## Crystals that contain nickel compared by volume per atom, formation energy and net spin moment per atom

This table holds volume per atom, formation energy and net spin moment per atom for 12 crystals that contain nickel. The values come from PBE calculations in VASP.

```
crystal,volume per atom (Å³),formation energy (eV/atom),net moment per atom (μB)
Zr10NiSnSb4 (I422),21.63,-0.631,0.00
Zr9NiRe4 (P6_3/mmc),19.85,-0.289,0.00
K2MgNi4Ge3 (I4/mmm),19.69,-0.178,0.00
FeNiHg4 (P6_222),19.47,0.255,0.49
YAl2GaNi (Pnma),17.52,-0.591,0.00
La7Co4Ni12 (I-42m),16.82,-0.253,0.16
Zr3MnNi2Ge6 (Immm),15.80,-0.563,0.00
Al2Ga3Ni2Pd11 (C2/m),14.51,-0.538,0.00
Co4Ni2Cu5Pt (Pmm2),11.85,0.068,0.66
Ti3AlNi12 (P-6m2),11.55,-0.474,0.00
MgNi3B2 (P6_422),10.00,-0.385,0.00
CrNiB3 (Cmcm),7.83,-0.320,0.00
```

FeNiHg4 has the highest formation energy in the table (0.255 eV/atom), and Zr10NiSnSb4 has the lowest (-0.631 eV/atom). Where the net spin moment per atom is larger, the formation energy is mostly higher as well. La7Co4Ni12 runs against this: its net spin moment per atom is larger than that of K2MgNi4Ge3 (0.16 μB against 0.00 μB), but its formation energy is lower (-0.253 eV/atom against -0.178 eV/atom). The 3 crystals that contain aluminium have a mean formation energy of -0.534 eV/atom, the others one of -0.255 eV/atom.

Because PBE usually overestimates volumes slightly, the resulting densities are slightly too low.